This table lists the work function, surface energy and mean nearest-neighbour distance of 18 films with (10-10) faces, calculated with PBEsol in GPAW.

| crystal | crystal structure | film | work function (eV) | surface energy (J/m²) | mean nearest-neighbour distance (Å) |
|---|---|---|---|---|---|
| TaC(10-10) | P6_3mc | 11.8 Å | 4.8 | 2.3 | 2.0406 |
| Ga2InTl3C3(10-10) | P-62m | 10.7 Å | 3.7 | 1.1 | 2.3200 |
| Fe2Si(10-10) | P-3m1 | 13.5 Å | 4.7 | 2.6 | 2.3483 |
| CoCu(10-10) | NiAs type | 8.5 Å | 4.9 | 2.1 | 2.4126 |
| Al3NiCu2(10-10) | P-3m1 | 3.6 Å | 4.1 | 1.7 | 2.4384 |
| Cu5Pt(10-10) | P-3m1 | 4.5 Å | 4.8 | 1.9 | 2.4474 |
| CuRu(10-10) | R-3m | 3.8 Å | 4.7 | 2.6 | 2.4592 |
| CuSn(10-10) | NiAs type | 14.2 Å | 4.4 | 1.0 | 2.5644 |
| NiTe(10-10) | NiAs type | 13.8 Å | 4.7 | 0.6 | 2.5745 |
| Zn(10-10) | hcp | 9.0 Å | 4.4 | 0.8 | 2.5860 |
| Ru(10-10) | hcp | 14.0 Å | 4.9 | 3.4 | 2.6119 |
| CuAuSn2(10-10) | P-3m1 | 7.3 Å | 4.3 | 0.9 | 2.6292 |
| LiTlGe(10-10) | P6_3mc | 7.8 Å | 3.4 | 0.5 | 2.6570 |
| CsTaTe3(10-10) | P6_3/mmc | 6.9 Å | 3.8 | 0.1 | 2.9786 |
| Li5Mg(10-10) | P-62m | 18.3 Å | 2.9 | 0.5 | 3.0069 |
| Na3Bi(10-10) | P6_3/mmc | 9.4 Å | 3.1 | 0.6 | 3.0178 |
| CaCdPb(10-10) | P-62m | 13.3 Å | 3.3 | 0.8 | 3.0544 |
| LuY(10-10) | R-3m | 6.0 Å | 3.0 | 1.2 | 3.2378 |

The mean nearest-neighbour distance ranges from 2.0406 Å for TaC(10-10) up to 3.2378 Å for LuY(10-10). In most cases, the crystals with a larger mean nearest-neighbour distance show a smaller work function. Ru(10-10) and Ga2InTl3C3(10-10) go against the trend. With 2.6119 Å against 2.3200 Å, Ru(10-10) has the larger mean nearest-neighbour distance, yet its work function of 4.9 eV is larger than the 3.7 eV of Ga2InTl3C3(10-10). Ga2InTl3C3(10-10) and Fe2Si(10-10) have nearly the same mean nearest-neighbour distance (2.3200 Å and 2.3483 Å), but clearly different values of work function: 3.7 eV and 4.7 eV.